### A comparison of minimum direct gap, mean nearest-neighbour distance and maximum zone-centre phonon frequency without LO shift across crystals that contain germanium

For this report I calculated the minimum direct gap, mean nearest-neighbour distance and maximum zone-centre phonon frequency without LO shift of 17 crystals that contain germanium, using r2SCAN in the unnamed plane-wave code, and the results are gathered in the table below.

```json
[
  {"crystal": "Ti3GeO8 (P312)", "minimum direct gap (eV)": 4.03, "mean nearest-neighbour distance (Å)": 1.77, "max. phonon at Γ, no LO shift (cm⁻¹)": 1034.4},
  {"crystal": "Zr4PdPt3Ge4 (P-43m)", "minimum direct gap (eV)": 1.08, "mean nearest-neighbour distance (Å)": 2.66, "max. phonon at Γ, no LO shift (cm⁻¹)": 241.0},
  {"crystal": "MgGe2TeO6 (Fm-3m)", "minimum direct gap (eV)": 2.49, "mean nearest-neighbour distance (Å)": 2.08, "max. phonon at Γ, no LO shift (cm⁻¹)": 848.5},
  {"crystal": "SiGe3 (P-6m2)", "minimum direct gap (eV)": 0.40, "mean nearest-neighbour distance (Å)": 2.41, "max. phonon at Γ, no LO shift (cm⁻¹)": 464.2},
  {"crystal": "Cs2Ge2O3 (R-3m)", "minimum direct gap (eV)": 1.45, "mean nearest-neighbour distance (Å)": 2.25, "max. phonon at Γ, no LO shift (cm⁻¹)": 642.2},
  {"crystal": "GaInGeO4 (R3m)", "minimum direct gap (eV)": 2.10, "mean nearest-neighbour distance (Å)": 2.00, "max. phonon at Γ, no LO shift (cm⁻¹)": 707.4},
  {"crystal": "ZnGeO3 (R3c)", "minimum direct gap (eV)": 2.46, "mean nearest-neighbour distance (Å)": 1.89, "max. phonon at Γ, no LO shift (cm⁻¹)": 750.9},
  {"crystal": "GeO2 (Pbca)", "minimum direct gap (eV)": 2.94, "mean nearest-neighbour distance (Å)": 1.87, "max. phonon at Γ, no LO shift (cm⁻¹)": 851.6},
  {"crystal": "ZrHfGe2O8 (Pmmm)", "minimum direct gap (eV)": 1.83, "mean nearest-neighbour distance (Å)": 1.96, "max. phonon at Γ, no LO shift (cm⁻¹)": 888.8},
  {"crystal": "HfGeO4 (I4_1/a)", "minimum direct gap (eV)": 5.14, "mean nearest-neighbour distance (Å)": 1.83, "max. phonon at Γ, no LO shift (cm⁻¹)": 800.2},
  {"crystal": "Ba2ZrGeO6 (Fm-3m)", "minimum direct gap (eV)": 4.54, "mean nearest-neighbour distance (Å)": 2.14, "max. phonon at Γ, no LO shift (cm⁻¹)": 752.5},
  {"crystal": "Si2GeN4 (P1)", "minimum direct gap (eV)": 4.40, "mean nearest-neighbour distance (Å)": 1.74, "max. phonon at Γ, no LO shift (cm⁻¹)": 1023.0},
  {"crystal": "ZnCu2GeTe2Se2 (P1)", "minimum direct gap (eV)": 0.26, "mean nearest-neighbour distance (Å)": 2.45, "max. phonon at Γ, no LO shift (cm⁻¹)": 238.2},
  {"crystal": "ZnGeO2 (P3m1)", "minimum direct gap (eV)": 0.45, "mean nearest-neighbour distance (Å)": 1.96, "max. phonon at Γ, no LO shift (cm⁻¹)": 572.8},
  {"crystal": "SiGe5N8 (R-3m)", "minimum direct gap (eV)": 2.71, "mean nearest-neighbour distance (Å)": 1.90, "max. phonon at Γ, no LO shift (cm⁻¹)": 877.1},
  {"crystal": "Ti4PdPt3Ge4 (P-43m)", "minimum direct gap (eV)": 1.05, "mean nearest-neighbour distance (Å)": 2.57, "max. phonon at Γ, no LO shift (cm⁻¹)": 290.8},
  {"crystal": "GeSn3O8 (Pmmm)", "minimum direct gap (eV)": 1.59, "mean nearest-neighbour distance (Å)": 1.99, "max. phonon at Γ, no LO shift (cm⁻¹)": 824.0}
]
```

HfGeO4 comes out with the largest minimum direct gap in the table, 5.14 eV, whilst ZnCu2GeTe2Se2 has the smallest minimum direct gap, 0.26 eV. On the whole, crystals with a larger minimum direct gap also have a higher maximum zone-centre phonon frequency without LO shift, although the pattern is not perfect. Ba2ZrGeO6 goes against this. Its minimum direct gap is larger than that of ZrHfGe2O8 (4.54 eV against 1.83 eV), yet its maximum zone-centre phonon frequency without LO shift is lower (752.5 cm⁻¹ against 888.8 cm⁻¹). The mean minimum direct gap is 1.06 eV for the 3 crystals that contain zinc and 2.55 eV for all the others.